The work function and density of states near the Fermi level of films that contain tellurium

Calculations with PBEsol in the unnamed plane-wave code provide the work function and density of states near the Fermi level of the 16 films that contain tellurium gathered in the table below.

| crystal | crystal structure | film | work function (eV) | DOS within 0.2 eV of the Fermi level (states/eV per atom) |
|---|---|---|---|---|
| Gd10Y5Au3Te12(001) | – | 9 Å, Gd at the surface | 3.2 | 1.757 |
| Ti5Te2Se3(11-20) | – | 8 Å, Te at the surface | 4.1 | 0.912 |
| Co3Te4Se2(010) | – | 9 Å, Se at the surface | 5.0 | 0.819 |
| FeCoTe2(100) | Imm2 | 5.9 Å | 4.6 | 0.802 |
| ScTe(11-20) | NiAs type | 18.2 Å | 3.4 | 0.798 |
| Pt2TeS(10-10) | – | 7 Å, S at the surface | 5.5 | 0.615 |
| Nb2Te3(010) | C2/m | 7.3 Å | 4.6 | 0.470 |
| ReMoTe2S2(110) | Imm2 | 5.0 Å | 4.8 | 0.461 |
| PdTe2(11-20) | CdI2 type | 6.1 Å | 4.9 | 0.388 |
| GaInTe2(11-20) | R-3m | 8.5 Å | 4.6 | 0.368 |
| Sc9In7Tl2Te18(10-10) | – | 11 Å, Tl at the surface | 3.7 | 0.360 |
| Ba2TiMnTeSe5(10-10) | – | 12 Å, Te at the surface | 4.1 | 0.355 |
| SnTeSe(11-20) | P3m1 | 6.2 Å | 5.0 | 0.327 |
| HfGeTe(100) | P4/nmm | 9.6 Å | 4.4 | 0.324 |
| PtTeSe(11-20) | P3m1 | 9.8 Å | 4.8 | 0.301 |
| Cd2TeSe(110) | – | 8 Å, Te at the surface | 4.8 | 0.267 |

If one sets the work function against the density of states near the Fermi level, no consistent pattern emerges for these crystals. FeCoTe2(100), with a density of states near the Fermi level of 0.802 states/eV per atom, and ScTe(11-20), with 0.798 states/eV per atom, are hardly to be told apart by this measure, but their work functions, 4.6 eV and 3.4 eV, are clearly different.